**Computed density of states near the Fermi level and work function for films that contain antimony**

Listed below are 14 films that contain antimony together with their density of states near the Fermi level and work function. These values were obtained from PBEsol calculations in GPAW. The crystal structures used here had previously been relaxed with PBE.

| crystal | crystal structure | film | DOS within 0.2 eV of the Fermi level (states/eV per atom) | work function (eV) |
|---|---|---|---|---|
| ScSb(001) | – | 12 Å, Sc at the surface | 0.18 | 4.4 |
| Li2PtSb(110) | F-43m | 9.0 Å | 0.31 | 4.1 |
| Cu4GeSb(001) | – | 12 Å, Ge at the surface | 0.31 | 4.5 |
| AuSb2(001) | Pa-3 | 10.2 Å | 0.39 | 4.3 |
| Cu2Sb(001) | – | 12 Å, Sb at the surface | 0.40 | 4.6 |
| GaSb(110) | P4/mmm | 11.6 Å | 0.46 | 4.4 |
| MnSb(10-10) | NiAs type | 3.5 Å | 0.46 | 4.5 |
| SnBi2Sb(11-20) | – | 9 Å, Sn at the surface | 0.47 | 4.2 |
| InNi2Sb(100) | Pmn2_1 | 7.6 Å | 0.49 | 4.5 |
| In2Sb(110) | – | 15 Å, Sb at the surface | 0.57 | 4.5 |
| In3BiSb2(100) | – | 7 Å, Sb at the surface | 0.59 | 4.2 |
| Rh3Ge2Sb(100) | – | 9 Å, Sb at the surface | 0.74 | 4.5 |
| Ba4Al2SbP(010) | – | 10 Å, P at the surface | 0.86 | 2.7 |
| Nb5Sb4(001) | I4/m | 3.6 Å | 0.90 | 4.3 |

The density of states near the Fermi level ranges from 0.18 states/eV per atom for ScSb(001) to 0.90 states/eV per atom for Nb5Sb4(001). The values of density of states near the Fermi level do not follow those of work function in any recognizable pattern here.